## Table of gap between filled and empty levels and maximum atomic spin moment for point defects in crystals that contain oxygen

Listed here are the gap between filled and empty levels and maximum atomic spin moment of 16 point defects in crystals that contain oxygen, each value calculated with LDA in CP2K 2026.2. Before the calculations, the crystal structures had been relaxed with r2SCAN.

| crystal | crystal structure | defect | gap between filled and empty levels (eV) | max. spin moment of an atom (μB) |
|---|---|---|---|---|
| GeO2 | P4_12_12 | Ge vacancy, cell of 23 atoms | 1.199 | 0.99 |
| Zn2PHO5 | P-1 | 12.5% Sb | 0.652 | 0.83 |
| CaAl2O4 | P2_1/m | 3.12% P | 0.553 | 0.71 |
| MgNiO3 | R-3 | H interstitial, cell of 41 atoms | 0.523 | 0.71 |
| NaIO2F2 | Cmcm | Hg-doped, cell of 24 atoms | 0.051 | 0.67 |
| AlAgO2 | R-3m | P-doped, cell of 52 atoms | 0.000 | 0.67 |
| YCuO2 | R-3m | P-doped, cell of 52 atoms | 0.000 | 0.58 |
| YAl3O6 | R3 | 8.33% Ge | 0.100 | 0.53 |
| LaYAl2O6 | R32 | Pb-doped, cell of 40 atoms | 0.271 | 0.48 |
| MgMoO4 | C2/m | Ag-doped, cell of 24 atoms | 0.255 | 0.44 |
| TiO2 | I4_1/amd | Ag-doped, cell of 30 atoms | 0.343 | 0.28 |
| ZnSnO3 | R32 | Zn vacancy, cell of 39 atoms | 0.000 | 0.28 |
| YGaO3 | P6_3cm | Zn-doped, cell of 30 atoms | 0.207 | 0.18 |
| InGaZnO4 | R3m | Hg-doped, cell of 28 atoms | 0.000 | 0.16 |
| TiZnO3 | R-3 | Ga-doped, cell of 40 atoms | 0.000 | 0.14 |
| LaAlO3 | R-3c | Zn-doped, cell of 70 atoms | 0.000 | 0.09 |

I find that a larger gap between filled and empty levels usually goes with a larger maximum atomic spin moment here. One deviation concerns Ag-doped TiO2 and P-doped AlAgO2: with 0.343 eV against 0.000 eV, Ag-doped TiO2 has the larger gap between filled and empty levels, yet its maximum atomic spin moment, 0.28 μB, is smaller than the 0.67 μB of P-doped AlAgO2.